For 10 films that contain sulfur, the surface energy and mean nearest-neighbour distance were calculated with r2SCAN+rVV10 using the unnamed plane-wave code, and the results are collected below.

| crystal | crystal structure | film | surface energy (J/m²) | mean nearest-neighbour distance (Å) |
|---|---|---|---|---|
| PbS(110) | rock salt | 18.8 Å | 0.59 | 2.8519 |
| Pb7SeS6(110) | C2/m | 8.3 Å | 0.52 | 2.7107 |
| SnPbSeS(11-20) | R3m | 8.5 Å | 0.33 | 2.6856 |
| CdPbSeS(11-20) | R3m | 10.4 Å | 0.41 | 2.6083 |
| CdS(10-10) | wurtzite | 10.7 Å | 0.53 | 2.4786 |
| CuSbS2(100) | Pnma | 6.0 Å | 0.61 | 2.3565 |
| Bi2SO2(100) | Pnnm | 5.7 Å | 0.79 | 2.2785 |
| Cu2GeTeS2(100) | Imm2 | 7.8 Å | 0.52 | 2.2763 |
| PdS2(010) | Pbca | 11.2 Å | 0.89 | 2.1501 |
| LiNiSO(11-20) | P3m1 | 4.5 Å | 1.02 | 1.9674 |

The surface energy is highest for LiNiSO(11-20), at 1.02 J/m², and lowest for SnPbSeS(11-20), at 0.33 J/m². Across the table, a higher surface energy generally occurs with a smaller mean nearest-neighbour distance. Exceptions exist. One is PbS(110), whose surface energy of 0.59 J/m² is higher than the 0.41 J/m² of CdPbSeS(11-20), while its mean nearest-neighbour distance of 2.8519 Å is larger than the 2.6083 Å of CdPbSeS(11-20). The comparison of CuSbS2(100) with Cu2GeTeS2(100) also runs against the tendency. CuSbS2(100) has a higher surface energy, 0.61 J/m² compared with 0.52 J/m², while its mean nearest-neighbour distance, 2.3565 Å, is larger than that of Cu2GeTeS2(100), 2.2763 Å. The mean surface energy is 0.42 J/m² among the 3 crystals that contain selenium and 0.71 J/m² among the rest.